We calculated the density, volume per atom and minimum direct gap of 9 crystals of space group C2/m with r2SCAN, using the unnamed plane-wave code. The results are summarized in the table. The mean atomic mass is not a result of the calculations. It follows directly from the formula.

| crystal | density (g/cm³) | mean atomic mass (u) | volume per atom (Å³) | minimum direct gap (eV) |
|---|---|---|---|---|
| Hf2N2O | 11.24 | 80.2 | 11.8 | 2.66 |
| Ce3HfO8 | 7.91 | 60.6 | 12.7 | 2.23 |
| MgZn4O5 | 6.30 | 36.6 | 9.6 | 2.41 |
| Zr2N2O | 6.18 | 45.3 | 12.2 | 2.41 |
| ZrSiGe2O8 | 5.60 | 32.7 | 9.7 | 3.02 |
| Y2Sc3InN6 | 5.58 | 42.6 | 12.7 | 1.77 |
| CdSn5S6 | 5.13 | 74.9 | 24.2 | 0.54 |
| Na2In3AgS6 | 4.65 | 57.6 | 20.6 | 1.32 |
| Si2Ge | 3.40 | 42.9 | 21.0 | 0.74 |

On the whole, the minimum direct gap and the density rise together: a larger minimum direct gap mostly goes with a higher density. For ZrSiGe2O8 and Ce3HfO8, the relation is reversed. The minimum direct gap of ZrSiGe2O8 is larger (3.02 eV against 2.23 eV), but its density is lower (5.60 g/cm³ against 7.91 g/cm³).